My calculations with PBE in GPAW 26.7.0 gave the maximum atomic spin moment and work function of the 14 films that contain germanium shown in the table.

| crystal | crystal structure | film | max. spin moment of an atom (μB) | work function (eV) |
|---|---|---|---|---|
| Co3Ge2(11-20) | P-6m2 | 5.9 Å | 1.122 | 4.8 |
| MnNi2Ge2(001) | Cmcm | 14.9 Å | 3.297 | 4.7 |
| Fe3Ge(111) | Cu3Au type | 4.2 Å | 2.342 | 4.7 |
| Mn3Ge(0001) | P6_3/mmc | 4.2 Å | 2.234 | 4.6 |
| MnNi2Ge(110) | Heusler | 8.2 Å | 3.762 | 4.5 |
| Fe2SiGe(001) | P2_1 | 9.2 Å | 2.128 | 4.5 |
| LaMn2Ge2(101) | I4/mmm | 3.8 Å | 3.150 | 4.5 |
| NbMnGe4(100) | C2/m | 16.8 Å | 2.183 | 4.5 |
| Mn2SiGe(100) | P2_1 | 13.9 Å | 2.828 | 4.3 |
| Ti4GaSi2Ge(010) | – | 10 Å, Ge at the surface | 0.534 | 4.1 |
| TiAgGe(10-10) | P-62m | 11.7 Å | 0.568 | 3.9 |
| LaMnFeGe2(100) | I-4m2 | 4.1 Å | 3.214 | 3.7 |
| Ti3TlAg2Ge3(10-10) | – | 12 Å, Tl at the surface | 0.095 | 3.6 |
| Na2Mn3Al5Ge5(100) | – | 10 Å, Na at the surface | 2.356 | 2.2 |

As far as this table shows, the maximum atomic spin moment does not follow the work function in any obvious way.